### Density of states near the Fermi level and work function computed for films with (001) faces

Calculations with r2SCAN+SOC in the unnamed plane-wave code give the density of states near the Fermi level and work function of the 14 films with (001) faces shown in the table. Structural relaxation was carried out separately, with PBE, prior to these calculations.

```
crystal         crystal structure                     film  DOS within 0.2 eV of the Fermi level (states/eV per atom)  work function (eV)
HfN(001)                rock salt                    4.5 Å                                                       0.46                2.74
W2Mo5(001)                   C2/m                   15.7 Å                                                       0.66                3.80
Au2Pd(001)                      –  12 Å, Au at the surface                                                       0.41                5.18
HfTiN2(001)                  Pmmn                    6.2 Å                                                       0.45                3.44
AgAuPd(001)                     –  12 Å, Ag at the surface                                                       0.37                4.19
CoWP(001)                    Pnma                   10.1 Å                                                       0.58                4.34
LiAuPd(001)                     –  12 Å, Li at the surface                                                       0.30                2.67
Cu2Sb(001)                 P4/nmm                    6.1 Å                                                       0.35                4.85
Hf2TiCN2(001)              I4/mmm                   13.7 Å                                                       0.28                2.27
CuAuPd(001)                     –  12 Å, Cu at the surface                                                       0.36                4.39
In2Ni3Bi2(001)               C2/m                   15.7 Å                                                       0.51                3.93
Ta2NbGe6(001)                C222                   13.6 Å                                                       0.56                4.46
W(001)                        bcc                   15.9 Å                                                       0.68                4.10
TiW2(001)                    C2/m                    9.0 Å                                                       0.90                3.26
```

Of all entries, TiW2(001) has the highest density of states near the Fermi level (0.90 states/eV per atom) and Hf2TiCN2(001) the lowest (0.28 states/eV per atom). Within this set, the work function does not follow the density of states near the Fermi level in any clear way. The 4 crystals that contain tungsten have a mean density of states near the Fermi level of 0.71 states/eV per atom. The others have a mean of 0.41 states/eV per atom.